The following table holds calculated values of the minimum direct gaps for 7 crystals that contain gallium. The calculations were done with SCAN in VASP 6.6.1. The crystal structures had been relaxed with LDA before these calculations were made. The column with the mean atomic mass is given by the formula alone and is not a calculated result.

\begin{tabular}{lrrr}
\hline
crystal & structure & minimum direct gap (eV) & mean atomic mass (u) \\
\hline
Al3GaO6 & R3 & 5.95 & 24.67 \\
ScAlGaInO6 & R3 & 3.98 & 35.25 \\
GaIn3O6 & R3 & 2.21 & 51.02 \\
Ga2S3 & Imm2 & 2.01 & 47.13 \\
ScGaIn4N6 & P3m1 & 0.69 & 54.83 \\
AlGaSbAs & P3m1 & 0.67 & 73.35 \\
GaSb & zinc blende & 0.24 & 95.74 \\
\hline
\end{tabular}

The minimum direct gap is largest for Al3GaO6 (5.95 eV) and smallest for GaSb (0.24 eV). Where the mean atomic mass is higher, the minimum direct gap is mostly smaller. This does not hold for GaIn3O6 and Ga2S3. The mean atomic mass of GaIn3O6 is higher (51.02 u against 47.13 u), but its minimum direct gap is larger, at 2.21 eV against 2.01 eV. For the 3 crystals that contain oxygen, the mean minimum direct gap is 4.05 eV. For the remaining ones, it is 0.90 eV.